**Minimum direct gaps in a set of crystals of space group P6_3/mmc**

For 9 crystals of space group P6_3/mmc, the minimum direct gaps were calculated with r2SCAN, using GPAW, and are listed in the table. The crystal structures had been relaxed with PBE+D3(BJ) before these calculations. Mean atomic masses are derived from the formulas and are not outputs of the calculations.

```json
[
  {"crystal": "GaS", "minimum direct gap (eV)": 2.19, "mean atomic mass (u)": 50.89},
  {"crystal": "WS2", "minimum direct gap (eV)": 1.96, "mean atomic mass (u)": 82.65},
  {"crystal": "MoS2", "minimum direct gap (eV)": 1.81, "mean atomic mass (u)": 53.36},
  {"crystal": "WO2", "minimum direct gap (eV)": 1.72, "mean atomic mass (u)": 71.95},
  {"crystal": "WSe2", "minimum direct gap (eV)": 1.69, "mean atomic mass (u)": 113.93},
  {"crystal": "MoSe2", "minimum direct gap (eV)": 1.55, "mean atomic mass (u)": 84.63},
  {"crystal": "InS", "minimum direct gap (eV)": 1.19, "mean atomic mass (u)": 73.44},
  {"crystal": "InSe", "minimum direct gap (eV)": 0.78, "mean atomic mass (u)": 96.90},
  {"crystal": "InTe", "minimum direct gap (eV)": 0.72, "mean atomic mass (u)": 121.21}
]
```

In most cases, a crystal whose minimum direct gap is larger has a lower mean atomic mass. For WS2 and WO2, the relation is reversed. The minimum direct gap of WS2 is larger (1.96 eV against 1.72 eV), but its mean atomic mass is higher (82.65 u against 71.95 u). In the series InS 1.19 eV, InSe 0.78 eV, InTe 0.72 eV, only one element changes, moving down its group, and the minimum direct gap falls at each step. Compare WO2 (minimum direct gap 1.72 eV, mean atomic mass 71.95 u) with WSe2 (minimum direct gap 1.69 eV, mean atomic mass 113.93 u): the first property is nearly equal, the second is not. The largest minimum direct gap in the table belongs to GaS, at 2.19 eV, and the smallest to InTe, at 0.72 eV.